### Fermi velocity and density in crystals of space group R-3m

This table gives Fermi velocity and density for 9 crystals of space group R-3m, all values calculated with PBE in the unnamed plane-wave code.

\begin{tabular}{lrr}
\hline
crystal & mean Fermi velocity (×10⁵ m/s) & density (g/cm³) \\
\hline
IrMo & 6.17 & 15.90 \\
PdPt & 3.33 & 16.24 \\
GaSn & 13.03 & 6.48 \\
NiAu & 2.91 & 14.46 \\
Hg2PBr & 6.10 & 8.50 \\
AlSn & 13.67 & 5.24 \\
Cu3Ir & 4.58 & 12.38 \\
AlNi & 6.28 & 5.64 \\
CoPd & 3.45 & 10.26 \\
\hline
\end{tabular}

AlSn has the lowest density (5.24 g/cm³), and PdPt the highest (16.24 g/cm³). In most cases the Fermi velocity is lower where the density is higher. The tendency does not hold for IrMo and CoPd: the density of IrMo is higher (15.90 g/cm³ against 10.26 g/cm³), while its Fermi velocity is higher (6.17 ×10⁵ m/s against 3.45 ×10⁵ m/s).